Table of transverse speed of sound and minimum optical phonon frequency for crystals that contain silicon

For 13 crystals that contain silicon, the transverse speed of sound and minimum optical phonon frequency were calculated with PET-MAD-S 1.6 using UPET. The values are given below.

```json
[
  {"crystal": "Si11Ge", "structure": "Cm", "transverse speed of sound (km/s)": 4.6, "min. optical phonon at Γ (cm⁻¹)": 101.4},
  {"crystal": "Cd3Os4Si3", "structure": "C2/m", "transverse speed of sound (km/s)": 2.4, "min. optical phonon at Γ (cm⁻¹)": 64.2},
  {"crystal": "Hg3Os4Si3", "structure": "C2/m", "transverse speed of sound (km/s)": 1.7, "min. optical phonon at Γ (cm⁻¹)": 30.4},
  {"crystal": "MgSiAsP", "structure": "R3m", "transverse speed of sound (km/s)": 2.8, "min. optical phonon at Γ (cm⁻¹)": 63.5},
  {"crystal": "MoSiAs", "structure": "P4/nmm", "transverse speed of sound (km/s)": 3.8, "min. optical phonon at Γ (cm⁻¹)": 146.8},
  {"crystal": "Si4Ge5Sn", "structure": "I-4m2", "transverse speed of sound (km/s)": 3.1, "min. optical phonon at Γ (cm⁻¹)": 57.1},
  {"crystal": "HfPtSi2", "structure": "Pmc2_1", "transverse speed of sound (km/s)": 2.3, "min. optical phonon at Γ (cm⁻¹)": 49.2},
  {"crystal": "NbSiC2", "structure": "R3m", "transverse speed of sound (km/s)": 4.5, "min. optical phonon at Γ (cm⁻¹)": 173.3},
  {"crystal": "Si5Ge8Pb3", "structure": "Pmm2", "transverse speed of sound (km/s)": 2.4, "min. optical phonon at Γ (cm⁻¹)": 23.3},
  {"crystal": "HfTaSi", "structure": "Pnma", "transverse speed of sound (km/s)": 2.9, "min. optical phonon at Γ (cm⁻¹)": 90.2},
  {"crystal": "SiGeSeS3", "structure": "P1", "transverse speed of sound (km/s)": 2.4, "min. optical phonon at Γ (cm⁻¹)": 82.2},
  {"crystal": "HfSiC2", "structure": "Pm", "transverse speed of sound (km/s)": 3.5, "min. optical phonon at Γ (cm⁻¹)": 53.0},
  {"crystal": "VWSiC", "structure": "Pmm2", "transverse speed of sound (km/s)": 3.5, "min. optical phonon at Γ (cm⁻¹)": 164.1}
]
```

The lowest minimum optical phonon frequency is obtained for Si5Ge8Pb3 (23.3 cm⁻¹) and the highest minimum optical phonon frequency for NbSiC2 (173.3 cm⁻¹). On the whole, minimum optical phonon frequency increases along with transverse speed of sound: where the transverse speed of sound is higher, the minimum optical phonon frequency is usually higher too. An exception is found for HfSiC2 and SiGeSeS3: HfSiC2 has the higher transverse speed of sound of the two (3.5 km/s against 2.4 km/s), yet its minimum optical phonon frequency is lower (53.0 cm⁻¹ against 82.2 cm⁻¹). The mean minimum optical phonon frequency is 130.1 cm⁻¹ for the 3 crystals that contain carbon and 70.8 cm⁻¹ for all others in the table. Calculations of this type do not establish that the crystals can be made, and a number of them exist only on paper.